# A data brief on crystals that contain carbon: minimum direct gaps

The minimum direct gaps shown for the following 9 crystals that contain carbon were obtained by calculation, with PBEsol+D3 as the method and GPAW as the code. The crystal structures had been relaxed with r2SCAN+D3(BJ) before these calculations. The mean atomic mass comes from the formula of each crystal rather than from the calculations.

```
crystal        structure  minimum direct gap (eV)  mean atomic mass (u)
H3C4N                P-1                      0.2                     8
Te2H16C11            P-1                      0.8                    14
H11C19            P2_1/c                      1.4                     8
H16Se2C11            P-1                      1.5                    11
ZnH10C10Br4N2     P2_1/c                      1.6                    20
H2C11OF4             P-1                      2.0                    13
H8SeC9            P2_1/c                      2.5                    11
ZnH10C10N2F4      P2_1/c                      2.5                    11
H8C9S             P2_1/c                      2.7                     8
```

In this table, the mean atomic mass and the minimum direct gap show no clear relation to each other. The minimum direct gap is largest for H8C9S and smallest for H3C4N, with values of 2.7 eV and 0.2 eV.